**Crystals of space group C2 that contain phosphorus: shear modulus and minimum optical phonon frequency**

Calculations with PET-MAD-S 1.6, performed in UPET 0.3.1, provide the shear modulus and minimum optical phonon frequency of 10 crystals of space group C2 that contain phosphorus, which are shown in the table.

| crystal | shear modulus (GPa) | min. optical phonon at Γ (cm⁻¹) |
|---|---|---|
| B5As2P3 | 141.82 | 223.3 |
| Nb4AsP3 | 97.32 | 139.4 |
| Ta2Nb2AsP3 | 99.36 | 104.0 |
| Zn2Sn2AsP3 | 37.08 | 81.8 |
| Ga4P3F3 | 28.51 | 70.4 |
| Sc2In2P3F3 | 19.27 | 64.1 |
| Cd2Si2AsP3 | 37.95 | 63.6 |
| Cd2Ge2AsP3 | 33.21 | 60.8 |
| Cd2Sn2AsP3 | 25.83 | 56.4 |
| In2AsP | 26.77 | 54.4 |

The minimum optical phonon frequency ranges from 54.4 cm⁻¹ for In2AsP to 223.3 cm⁻¹ for B5As2P3. In general, the shear modulus is higher where the minimum optical phonon frequency is higher, with some exceptions.

Not every pair follows this rule. With 70.4 cm⁻¹ against 63.6 cm⁻¹, Ga4P3F3 has a higher minimum optical phonon frequency than Cd2Si2AsP3, but its shear modulus is lower: 28.51 GPa compared with 37.95 GPa. A clear trend appears in the series Cd2Si2AsP3 63.6 cm⁻¹, Cd2Ge2AsP3 60.8 cm⁻¹, Cd2Sn2AsP3 56.4 cm⁻¹. Here a single element moves down its group, and the minimum optical phonon frequency becomes smaller each time.